All 16 sheets that contain selenium in the table were run with PBE0@PBE in GPAW 26.7.0, and the columns give electron affinity, band gap and ionisation energy. Before these runs, all structures were relaxed with PBE+D3(BJ).

| crystal | form | electron affinity (eV) | band gap (eV) | ionisation energy (eV) |
|---|---|---|---|---|
| WSe2 | 3 layers | 3.2 | 2.171 | 5.39 |
| WMoSe4 | 2 layers | 3.2 | 2.347 | 5.56 |
| Sn2SeS3 | 3 layers | 4.7 | 2.588 | 7.29 |
| Hf2SnSe3S3 | 2 layers | 4.9 | 1.813 | 6.74 |
| Zr2HfSe6 | single layer | 4.4 | 1.906 | 6.28 |
| InSe | 4 layers | 3.7 | 2.459 | 6.14 |
| WSeS | single layer | 2.9 | 3.002 | 5.92 |
| Bi2TeSe2 | parallel, Se over Te | 4.4 | 1.701 | 6.06 |
| CdSbSe3 | single layer | 4.3 | 2.298 | 6.60 |
| MoSe2 | single layer | 3.0 | 2.803 | 5.85 |
| In8Te2Se5S | single layer | 3.7 | 2.929 | 6.66 |
| SnSe2 | 2 layers | 4.8 | 1.932 | 6.76 |
| Bi2Te2Se | 2 layers | 4.3 | 1.208 | 5.47 |
| Mo2Se3S | 2 layers | 3.2 | 2.217 | 5.39 |
| Bi2Se3 | 2 layers | 4.7 | 1.351 | 6.05 |
| SnSeS | single layer | 4.7 | 2.324 | 7.01 |

For the 4 entries that contain tin, the mean ionisation energy comes to 6.95 eV. The remaining crystals average 5.95 eV. Crystals with a higher ionisation energy mostly have a larger electron affinity as well, though not in every case. Not every crystal follows the trend. For In8Te2Se5S the ionisation energy is 6.66 eV, higher than the 6.05 eV of Bi2Se3, and still its electron affinity (3.7 eV) is smaller than that of Bi2Se3 (4.7 eV).